Here we look at 15 films with (110) faces that contain tungsten. For each one, the surface energy and mean nearest-neighbour distance were computed with EAM, using LAMMPS 22 Jul 2025, and the results are collected in the table.

```
crystal        crystal structure    film  surface energy (J/m²)  mean nearest-neighbour distance (Å)
CuPt2W(110)               P4/mmm   3.9 Å                  2.325                               2.6673
TaW3(110)                  Fm-3m   9.0 Å                  2.414                               2.7395
W2Mo3(110)                  C2/m  12.6 Å                  2.806                               2.6938
Ta2W2Mo3(110)               C2/m  13.1 Å                  2.607                               2.7117
Ta2W2Mo(110)                I4mm   9.1 Å                  2.220                               2.7330
WMo(110)               CsCl type   8.9 Å                  2.387                               2.7111
Re2W5(110)                  C2/m  12.9 Å                  2.621                               2.6510
W(110)                       bcc   8.9 Å                  2.305                               2.6746
TiW2(110)                   C2/m   7.8 Å                  2.277                               2.7028
WMo3(110)                 P4/mmm   8.9 Å                  2.280                               2.7064
TiNiWMo(110)               F-43m   4.4 Å                  1.912                               2.6040
WMo4(110)                   I4/m   9.9 Å                  2.466                               2.7056
TaW(110)               CsCl type  13.8 Å                  2.209                               2.7714
W6Mo(110)                   C2/m  13.0 Å                  2.817                               2.7063
TaWMo(110)                  Fmm2   5.3 Å                  2.610                               2.6628
```

For mean nearest-neighbour distance and surface energy, this table shows no clear relation. For surface energy, the table runs from 1.912 J/m² for TiNiWMo(110) up to 2.817 J/m² for W6Mo(110). WMo3(110) and W6Mo(110) have nearly the same mean nearest-neighbour distance, 2.7064 Å and 2.7063 Å, but clearly different surface energy: 2.280 J/m² against 2.817 J/m².